Crystals of space group R3m that contain nitrogen, maximum zone-centre phonon frequency without LO shift and band gap

This table holds the calculated maximum zone-centre phonon frequency without LO shift and band gap of 8 crystals of space group R3m that contain nitrogen. The calculations were done in the unnamed plane-wave code at the PBE level.

| crystal | max. phonon at Γ, no LO shift (cm⁻¹) | band gap (eV) |
|---|---|---|
| YSc2In2N5 | 586 | 1.262 |
| YSc2Ga2N5 | 623 | 0.897 |
| In3B2N5 | 1232 | 0.408 |
| YSc2Al2N5 | 690 | 0.375 |
| AlIn4Sb3N2 | 479 | 0.000 |
| Zr2HfNb2N5 | 520 | 0.000 |
| Zr2Hf2N3 | 536 | 0.000 |
| Ga2SbN | 515 | 0.000 |

In most cases, the crystal with the larger band gap also has the higher maximum zone-centre phonon frequency without LO shift. This does not hold for YSc2In2N5 and In3B2N5. The band gap of YSc2In2N5 is larger (1.262 eV against 0.408 eV), but its maximum zone-centre phonon frequency without LO shift of 586 cm⁻¹ is lower than the 1232 cm⁻¹ of In3B2N5. The mean band gap is 0.845 eV for the 3 crystals that contain yttrium and 0.082 eV for all others. Not all of these crystals may be possible to make, and calculations of this kind can't tell us which. Some exist only on paper.